### Formation energy, lattice parameter a and density of states near the Fermi level of crystals of space group I4/mmm that contain antimony

This table holds the formation energy, lattice parameter a and density of states near the Fermi level of 10 crystals of space group I4/mmm that contain antimony. The numbers come from r2SCAN calculations run in VASP.

| crystal | formation energy (eV/atom) | a (Å) | DOS within 0.2 eV of the Fermi level (states/eV per atom) |
|---|---|---|---|
| BaBe2Sb2 | -0.44 | 4.146 | 0.04 |
| La2Sb | -1.08 | 4.655 | 1.25 |
| InAg4Sn2Sb | 0.21 | 5.744 | 0.46 |
| Cd4Sb2O | -0.25 | 4.760 | 0.19 |
| BaCaPd4Sb4 | -0.70 | 6.332 | 0.33 |
| LiCu2Sb2 | -0.10 | 4.280 | 0.22 |
| BaRh2Sb2 | -0.78 | 4.301 | 0.81 |
| InAu4Sn2Sb | -0.11 | 5.698 | 0.41 |
| InAu3Sb2 | -0.11 | 3.974 | 0.39 |
| SrPd2Sb2 | -0.82 | 4.649 | 0.36 |

BaBe2Sb2 has the lowest density of states near the Fermi level of all entries. La2Sb has the highest density of states near the Fermi level. Plot density of states near the Fermi level against formation energy for these crystals. The points show no clear pattern.